## Point defects in crystals that contain aluminium: density of states near the Fermi level and defect formation energy

We report density of states near the Fermi level and defect formation energy of 6 point defects in crystals that contain aluminium, all computed with PBE using ABINIT 10.8.3.

\begin{tabular}{lrrrr}
\hline
crystal & crystal structure & defect & DOS within 0.4 eV of the Fermi level (states/eV per atom) & defect formation energy (eV) \\
\hline
Al10WMo & P312 & W-on-Al antisite (site 3 of 5), cell of 36 atoms & 0.261 & 1.1 \\
Al2Ir & P4/mmm & H interstitial, cell of 25 atoms & 0.279 & -0.6 \\
BaAl4 & Immm & Al vacancy (4-fold site), −3\% biaxial strain in the (100) plane, cell of 24 atoms & 0.333 & 0.7 \\
ZrAl2 & P6\_3/mmc & C interstitial, cell of 37 atoms & 0.386 & 1.8 \\
AlMo3 & Pm-3n & Al vacancy, cell of 31 atoms & 0.479 & 3.7 \\
Zr4Al3 & P6/mmm & Zr vacancy (8-fold site), cell of 27 atoms & 0.705 & 1.5 \\
\hline
\end{tabular}

A higher density of states near the Fermi level tends to go with a higher defect formation energy. An exception is the H interstitial in Al2Ir: its density of states near the Fermi level is higher than that of the W-on-Al antisite in Al10WMo (0.279 states/eV per atom against 0.261 states/eV per atom), yet its defect formation energy is lower (−0.6 eV against 1.1 eV).

The defects are neutral, and their energies refer to atoms exchanged with the pure elements.